Substitution energy, change in volume per atom and distance to the site's neighbours for a set of chlorine-doped crystals

Each row of the table below is one of 6 chlorine-doped crystals. The columns give the substitution energy, change in volume per atom and distance to the site's neighbours, which we calculated with r2SCAN in the unnamed code.

```
crystal    crystal structure                      defect  substitution energy (eV)  change in volume (%)  mean distance to neighbours (Å)
LiInSe2             I4_1/amd  Cl-doped, cell of 32 atoms                      -1.0                 -0.59                           2.8630
Zr3O                  P6_322  Cl-doped, cell of 24 atoms                       4.4                  3.29                           2.4739
SrCaRu2O6               Amm2  Cl-doped, cell of 30 atoms                       2.7                  4.47                           2.2511
V5S4                    I4/m  Cl-doped, cell of 27 atoms                       1.7                  0.29                           2.4638
CoPtO2                  R-3m  Cl-doped, cell of 28 atoms                       4.1                  3.99                           2.1033
LaBr3                 P6_3/m  Cl-doped, cell of 24 atoms                      -0.4                 -0.81                           3.4348
```

Of all the crystals, Cl-doped Zr3O had the highest substitution energy (4.4 eV), while Cl-doped LiInSe2 had the lowest (-1.0 eV). When we sorted the crystals by substitution energy, the change in volume per atom mostly rose along with it: where the substitution energy was higher, the change in volume per atom was usually larger too.

Not all crystals followed this. Compared with Cl-doped SrCaRu2O6, Cl-doped Zr3O had a higher substitution energy, 4.4 eV against 2.7 eV, and still a smaller change in volume per atom, 3.29 % against 4.47 %. It was also useful to average by group. For the 3 crystals that contain oxygen, the mean substitution energy came to 3.7 eV, compared with 0.1 eV for the remaining crystals. All defects were treated as neutral, and their energies were given for atoms exchanged with the pure elements.